**Crystals of space group Imm2 that contain oxygen and their band gaps**

Calculations with PBE, run in GPAW, provide the band gaps of the 7 crystals of space group Imm2 that contain oxygen listed below. The crystal structures used in these calculations had previously been relaxed with PBEsol. The column for mean atomic mass follows from the formula of each crystal and does not depend on the calculations. The calculations say nothing about whether all of these crystals can be prepared, and some of them have so far existed only on paper.

| crystal | band gap (eV) | mean atomic mass (u) |
|---|---|---|
| Hf2SiPbO8 | 1.2 | 60.02 |
| Hf2SiSnO8 | 2.6 | 52.65 |
| Ta2AlRhO8 | 0.9 | 51.65 |
| Hf2SiGeO8 | 2.5 | 48.81 |
| SrHfAl2O6 | 4.1 | 41.61 |
| Mg2Cd2SiGeO8 | 1.8 | 35.87 |
| HfTiSi2O8 | 1.9 | 34.21 |

The extremes of the band gap in this set are SrHfAl2O6, at 4.1 eV, and Ta2AlRhO8, at 0.9 eV, the former being the largest and the latter the smallest. No clear relation between the band gap and the mean atomic mass appears in this table. Along the series Hf2SiGeO8 2.5 eV, Hf2SiSnO8 2.6 eV, Hf2SiPbO8 1.2 eV, which differ only in one element from the same group, the band gap rises at some steps and falls at others.